**Calculated minimum optical phonon frequency, maximum zone-centre phonon frequency without LO shift and net spin moment per atom of crystals that contain molybdenum**

The table below collects the calculated minimum optical phonon frequency, maximum zone-centre phonon frequency without LO shift and net spin moment per atom of 7 crystals that contain molybdenum, obtained with r2SCAN in the unnamed code.

| crystal | min. optical phonon at Γ (cm⁻¹) | max. phonon at Γ, no LO shift (cm⁻¹) | net moment per atom (μB) |
|---|---|---|---|
| Al3Mo (Cu3Au type) | 214.99 | 355.0 | 0.32 |
| CoMo (P4/mmm) | 178.79 | 239.7 | 0.78 |
| MoO2 (P4_2/mnm) | 160.18 | 605.0 | 0.67 |
| MoO2 (rutile) | 129.03 | 686.9 | 0.67 |
| Ba2NiMoO6 (Fm-3m) | 124.83 | 763.6 | 0.20 |
| Cs2NaMoF6 (Fm-3m) | 75.57 | 504.9 | 0.30 |
| InMoO4 (Cmmm) | -56.93 | 799.3 | 0.17 |

With 0.78 μB, CoMo has the largest net spin moment per atom in the table, and InMoO4 has the smallest, at 0.17 μB. Crystals with a higher minimum optical phonon frequency mostly have a larger net spin moment per atom as well. Against this tendency, Al3Mo has a higher minimum optical phonon frequency than MoO2 (P4_2/mnm) (214.99 cm⁻¹ against 160.18 cm⁻¹) but a smaller net spin moment per atom (0.32 μB against 0.67 μB). In the table of phonon frequencies, negative entries stand for imaginary frequencies, and an imaginary frequency indicates that the structure is not stable in this form.